Each row is one of 13 crystals that contain indium. The columns hold the elastic constant C33, formation energy and longitudinal speed of sound. We calculated them in UPET with PET-OMAD-S. Some of these crystals exist only on paper. Calculations of this kind cannot show which of them can be made.

```
crystal             C33 (GPa)  formation energy (eV/atom)  longitudinal speed of sound (km/s)
Y2ScInN4 (R-3m)        311.48                       -1.40                                 7.0
ScAl2InN4 (R-3m)       465.16                       -1.08                                 8.5
ScAlInN3 (P-3m1)       439.58                       -1.02                                 8.0
YScIn2N4 (R-3m)        310.05                       -0.89                                 6.5
InAgI2 (I4/mcm)         31.63                       -0.42                                 2.3
AlGa3InP5 (R3m)        151.11                       -0.37                                 5.7
Ga3In2As4P (R3m)       121.66                       -0.25                                 4.4
InBPN (R3m)            298.89                       -0.22                                 6.5
GaIn3As2P2 (P-4m2)      86.53                       -0.22                                 4.4
TiIn (P4/mmm)          143.33                       -0.21                                 4.8
In3AsP2 (P3m1)         112.70                       -0.20                                 4.4
Ga3In4BSb8 (P3m1)       99.33                        0.05                                 3.6
GaInAsN (R3m)          167.25                        0.16                                 4.0
```

In most cases a higher formation energy goes with a lower longitudinal speed of sound. Take TiIn and InAgI2. The formation energy of TiIn is higher, -0.21 eV/atom against -0.42 eV/atom. But its longitudinal speed of sound is higher, 4.8 km/s against 2.3 km/s. The mean formation energy is -1.10 eV/atom for the 4 crystals that contain scandium. It is -0.19 eV/atom for all the others.